**Elastic constant C44 and elastic constant C33 of crystals that contain yttrium**

The elastic constant C44 and elastic constant C33 given here for 8 crystals that contain yttrium are results of PBE calculations run in SIESTA.

| crystal | structure | C44 (GPa) | C33 (GPa) |
|---|---|---|---|
| YAlN2 | P4/mmm | 145 | 324.85 |
| YScAlN3 | P3m1 | 120 | 411.76 |
| YGaN2 | P-6m2 | 83 | 211.18 |
| YInN2 | R-3m | 60 | 281.35 |
| YGaO3 | P3m1 | 52 | 55.16 |
| YPd3Ge | P4mm | 31 | 159.86 |
| KYF4 | R-3m | 26 | 80.10 |
| Y2MgTe4 | P-6m2 | 9 | 81.00 |

Of all entries, YAlN2 has the highest elastic constant C44 (145 GPa) and Y2MgTe4 the lowest elastic constant C44 (9 GPa). Crystals with a higher elastic constant C44 tend to have a higher elastic constant C33. YGaO3 and Y2MgTe4 are one exception to this tendency: YGaO3 has the higher elastic constant C44 (52 GPa against 9 GPa), yet its elastic constant C33 is lower (55.16 GPa against 81.00 GPa). The mean elastic constant C44 is 102 GPa for the 4 crystals that contain nitrogen and 30 GPa for the others.